Listed below are 9 crystals of three elements with their Debye temperature and elastic constant C33. These are calculated values, obtained with SevenNet-l3i5 in SevenNet.

```json
[
  {"crystal": "Ga4InAs5 (I-4m2)", "elastic Debye temperature (K)": 266, "C33 (GPa)": 83.0},
  {"crystal": "YInN2 (R-3m)", "elastic Debye temperature (K)": 457, "C33 (GPa)": 284.3},
  {"crystal": "Hf5SiN8 (R-3m)", "elastic Debye temperature (K)": 376, "C33 (GPa)": 301.8},
  {"crystal": "ScInO3 (R-3)", "elastic Debye temperature (K)": 495, "C33 (GPa)": 215.7},
  {"crystal": "CdSiSb2 (I-42d)", "elastic Debye temperature (K)": 170, "C33 (GPa)": 50.3},
  {"crystal": "HfTaC2 (P4/mmm)", "elastic Debye temperature (K)": 516, "C33 (GPa)": 601.6},
  {"crystal": "Ga2SbAs (P3m1)", "elastic Debye temperature (K)": 229, "C33 (GPa)": 85.0},
  {"crystal": "Mn6GeSn (P4/mmm)", "elastic Debye temperature (K)": 378, "C33 (GPa)": 156.3},
  {"crystal": "Al2CoIr (P4/mmm)", "elastic Debye temperature (K)": 417, "C33 (GPa)": 317.1}
]
```

At 516 K, the Debye temperature of HfTaC2 is the highest in the table. That of CdSiSb2, at 170 K, is the lowest. There is a general tendency for the Debye temperature to be higher where the elastic constant C33 is higher. For Hf5SiN8 and ScInO3 the tendency is reversed. The elastic constant C33 is 301.8 GPa for Hf5SiN8 and 215.7 GPa for ScInO3, while the Debye temperature is 376 K and 495 K, so that the Debye temperature of Hf5SiN8 is lower despite its higher elastic constant C33.